The table below summarises the density, formation energy and volume per atom of 8 crystals that contain selenium. All values were obtained from r2SCAN+rVV10 calculations performed in VASP.

<table>
<tr><th>crystal</th><th>structure</th><th>density (g/cm³)</th><th>formation energy (eV/atom)</th><th>volume per atom (Å³)</th></tr>
<tr><td>HfPtTeSe3</td><td>Pm</td><td>8.202</td><td>-0.84</td><td>24.91</td></tr>
<tr><td>HfPtTe2Se2</td><td>P3m1</td><td>8.274</td><td>-0.83</td><td>26.31</td></tr>
<tr><td>GeSnSeS3</td><td>P3m1</td><td>4.573</td><td>-0.38</td><td>22.18</td></tr>
<tr><td>Ga2Ge2Se5</td><td>P-3m1</td><td>5.744</td><td>-0.36</td><td>21.83</td></tr>
<tr><td>WMoSn2Se8</td><td>Imm2</td><td>6.863</td><td>-0.31</td><td>23.17</td></tr>
<tr><td>PdMoSe4</td><td>P2/m</td><td>6.782</td><td>-0.31</td><td>21.15</td></tr>
<tr><td>GaAsTeSe2</td><td>R3m</td><td>5.846</td><td>-0.19</td><td>24.44</td></tr>
<tr><td>Ge3Bi2Te4Se2</td><td>R3m</td><td>6.863</td><td>-0.13</td><td>28.69</td></tr>
</table>

In broad terms, the density tends to be higher where the volume per atom is larger. Comparing GeSnSeS3 with PdMoSe4 illustrates a departure from the trend. With a volume per atom of 22.18 Å³ against 21.15 Å³, GeSnSeS3 might be expected to follow the pattern, yet its density of 4.573 g/cm³ is lower than the 6.782 g/cm³ found for PdMoSe4. Dividing the mean atomic mass, in u, by the volume per atom, in Å³, and multiplying by 1.6605 gives the density in g/cm³. The volume per atom is largest for Ge3Bi2Te4Se2, at 28.69 Å³, and smallest for PdMoSe4, at 21.15 Å³.

Whether all of these crystals can actually be prepared is not addressed by calculations of this type, and several exist only in theory.